Calculated distance to the site's neighbours, change in volume per atom and substitution energy for point defects in crystals that contain zinc

Each of the 11 point defects in crystals that contain zinc in the table was calculated with PET-OMat-S in UPET, and the columns give the distance to the site's neighbours, change in volume per atom and substitution energy that came out.

| crystal | crystal structure | defect | mean distance to neighbours (Å) | change in volume (%) | substitution energy (eV) |
|---|---|---|---|---|---|
| Zn6Se5S | P3m1 | N-doped, cell of 48 atoms | 2.0119 | -1.7 | 2.62 |
| ZnSnO3 | R-3 | In-doped, cell of 40 atoms | 2.1991 | 0.5 | 1.39 |
| MgZnO2 | R-3m | In-doped, −1.6% biaxial strain in the (0001) plane, cell of 28 atoms | 2.2169 | 2.7 | 5.04 |
| Cu2ZnSnS4 | I-42m | Pd-doped, cell of 32 atoms | 2.3545 | -1.5 | 1.54 |
| Zn3CdHg2S6 | P3m1 | Ga-doped, cell of 36 atoms | 2.3809 | 0.9 | 0.74 |
| Zn3CdSO3 | Pm | Ag-doped, +1.5% biaxial strain in the (001) plane, cell of 32 atoms | 2.3884 | 0.2 | 2.05 |
| ZnGa2S4 | I-4 | Cd-doped, cell of 35 atoms | 2.5474 | 1.8 | 0.38 |
| LaZnNi | P-62m | Cu-doped, cell of 27 atoms | 2.6276 | 0.6 | 0.32 |
| Zn3Hg2Se5 | R3m | Cd-doped, cell of 30 atoms | 2.6841 | 1.6 | 0.10 |
| TiZn3AgP4 | P-43m | Te-doped, cell of 36 atoms | 2.8035 | 1.9 | -0.86 |
| Zn3Al5 | P2/m | Ga-doped, cell of 32 atoms | 2.8579 | 0.5 | 0.05 |

In the distance to the site's neighbours column the two ends are Ga-doped Zn3Al5 and N-doped Zn6Se5S: Ga-doped Zn3Al5 has the largest distance to the site's neighbours with 2.8579 Å, and N-doped Zn6Se5S the smallest distance to the site's neighbours with 2.0119 Å. A smaller distance to the site's neighbours is usually found in the crystals with a higher substitution energy, although not in every case.

An example that breaks the trend is Ag-doped Zn3CdSO3, which has a higher substitution energy than In-doped ZnSnO3 (2.05 eV and 1.39 eV) but a distance to the site's neighbours that is larger (2.3884 Å and 2.1991 Å). The mean distance to the site's neighbours is 2.2681 Å among the 3 crystals that contain oxygen and 2.5335 Å among the rest.

These are neutral defects. Their energies are taken relative to the pure elements, with which atoms are exchanged.